**Mean nearest-neighbour distance, density and density of states near the Fermi level for a set of crystals of space group Pmm2**

Here you find 15 crystals of space group Pmm2. For each of them, the mean nearest-neighbour distance, density and density of states near the Fermi level were calculated with PBEsol in VASP, and the table shows the results.

```
crystal     mean nearest-neighbour distance (Å)  density (g/cm³)  DOS within 0.2 eV of the Fermi level (states/eV per atom)
GaAg6Sn                                   2.861            10.04                                                       0.27
Sc2TiNbAg4                                2.853             7.75                                                       1.07
Ir2RuW                                    2.685            19.57                                                       0.59
Cu3Sn2Bi3                                 2.682             9.67                                                       0.40
Ga2In3Pt3                                 2.636            11.45                                                       0.34
HfTiCuAs3                                 2.609             8.58                                                       0.47
TiVSiGe                                   2.577             5.81                                                       0.60
MnCoCu5Pd                                 2.518             9.40                                                       0.62
Ge2SnPb3C2                                2.404             7.91                                                       0.28
Ti3NbSi2C2                                2.267             4.87                                                       0.66
TiMoC2                                    2.161             6.73                                                       0.86
HfTi2TaN4                                 2.148            10.47                                                       0.41
Al4SbPN2                                  2.137             3.71                                                       0.14
Si2GeC                                    2.077             3.80                                                       0.15
B4AsN3                                    1.647             4.41                                                       0.05
```

If you compare the mean nearest-neighbour distance and the density column, you will see that a larger mean nearest-neighbour distance mostly goes with a higher density. One exception is Sc2TiNbAg4, whose mean nearest-neighbour distance of 2.853 Å is larger than the 2.148 Å of HfTi2TaN4, whilst its density, 7.75 g/cm³, is lower than 10.47 g/cm³. The highest density in the table belongs to Ir2RuW and the lowest density to Al4SbPN2.